Here we give the formation energy and mean nearest-neighbour distance of 10 crystals that contain indium. The values come from PET-OMAD-S+D3(BJ) calculations in UPET. The mean atomic mass needs no calculation. The formula fixes it.

| crystal | formation energy (eV/atom) | mean atomic mass (u) | mean nearest-neighbour distance (Å) |
|---|---|---|---|
| Sc3InN4 (C2/m) | -1.636 | 38.2 | 2.1978 |
| InCd2AuSe4 (I-42m) | -0.309 | 106.6 | 2.5729 |
| Sc3AlInN5 (Cm) | -1.549 | 34.7 | 2.1413 |
| YSc2InN4 (Cmmm) | -1.543 | 43.7 | 2.2820 |
| InAlSb2 (R3m) | 0.002 | 96.3 | 2.6729 |
| Al5In2As6P (Cm) | -0.301 | 60.4 | 2.4348 |
| Al3InAs2P2 (C2) | -0.359 | 50.9 | 2.3899 |
| Al5InN6 (R32) | -1.156 | 27.8 | 1.9099 |
| Al3In5P4N4 (P3m1) | -0.186 | 52.2 | 2.1849 |
| Ga2In3AsP4 (Imm2) | -0.208 | 68.3 | 2.4309 |

The table shows a trend. When the mean atomic mass is higher, the formation energy is mostly higher too. Al3In5P4N4 and InCd2AuSe4 are a counterexample. With 106.6 u against 52.2 u, InCd2AuSe4 has the higher mean atomic mass. But its formation energy is lower: -0.309 eV/atom, against -0.186 eV/atom for Al3In5P4N4. Compare Sc3InN4 with Al5InN6 as well. Their mean atomic masses are 38.2 u and 27.8 u, so the mean atomic mass of Sc3InN4 is higher. Their formation energies are -1.636 eV/atom and -1.156 eV/atom. The formation energy of Sc3InN4 is thus lower, which again goes against the trend. The formation energy is highest for InAlSb2 (0.002 eV/atom) and lowest for Sc3InN4 (-1.636 eV/atom). The mean formation energy is -1.576 eV/atom for the 3 crystals that contain scandium, and -0.360 eV/atom for the rest.

These calculations do not show whether all of these crystals can be made. Some of them exist only on paper.